Below are 8 crystals of two elements. For each, the mean nearest-neighbour distance, formation energy and density are given. The values come from PBEsol calculations in VASP 6.6.1.

\begin{tabular}{lrrr}
\hline
crystal & mean nearest-neighbour distance (Å) & formation energy (eV/atom) & density (g/cm³) \\
\hline
CdCu2 (P6\_3/mmc) & 2.585 & 0.005 & 9.4 \\
Ti3Ni5 (Amm2) & 2.447 & -0.381 & 7.5 \\
Al3Au (I4/mmm) & 2.838 & -0.142 & 7.1 \\
ZnSe (rock salt) & 2.638 & -0.408 & 6.5 \\
CsSb (P2\_1/c) & 3.314 & -0.465 & 4.6 \\
TiCu2 (Cmcm) & 2.553 & -0.115 & 7.5 \\
Ga3O4 (Fd-3m) & 2.025 & -1.713 & 5.9 \\
AlCu (C2/m) & 2.445 & -0.232 & 5.5 \\
\hline
\end{tabular}

The density ranges from 4.6 g/cm³ for CsSb to 9.4 g/cm³ for CdCu2. There is a positive tendency. Where the formation energy is higher, the density is mostly higher too. An exception: AlCu has a higher formation energy than ZnSe (-0.232 eV/atom against -0.408 eV/atom). Its density is lower all the same (5.5 g/cm³ against 6.5 g/cm³).